Band gaps for a set of crystals of space group Cmc2_1

The table lists 13 crystals of space group Cmc2_1 together with their band gaps, calculated with TPSS in VASP 6.6.1. All calculations use structures relaxed beforehand with PBEsol. The mean atomic mass given in the table is not a result of the calculations but follows directly from the chemical formula.

| crystal | mean atomic mass (u) | band gap (eV) |
|---|---|---|
| Ag5AsS4 | 74 | 0.835 |
| Si3GeC2 | 30 | 0.000 |
| Ba2YGaS5 | 66 | 1.785 |
| Ba2InSbSe5 | 101 | 0.873 |
| GeSn3C2 | 75 | 0.000 |
| SiC | 20 | 0.000 |
| Ag5PS4 | 70 | 0.872 |
| Ag5BiS4 | 88 | 0.575 |
| Sc2AlN3 | 26 | 0.832 |
| GePb3C2 | 120 | 0.000 |
| Ag5SbS4 | 79 | 0.735 |
| BaNiF4 | 45 | 1.567 |
| Ga2InN3 | 49 | 0.970 |

- In the series Ag5PS4 0.872 eV, Ag5AsS4 0.835 eV, Ag5SbS4 0.735 eV, Ag5BiS4 0.575 eV, a single element is replaced by the next one down its group, and the band gap falls at each step.
- The band gap gives no reliable indication of the mean atomic mass in this set.
- With almost equal band gap, at 0.835 eV for Ag5AsS4 and 0.832 eV for Sc2AlN3, the two crystals differ distinctly in mean atomic mass, at 74 u and 26 u respectively.
- The mean band gap is 0.000 eV over the 4 crystals that contain carbon and 1.005 eV over the remaining ones.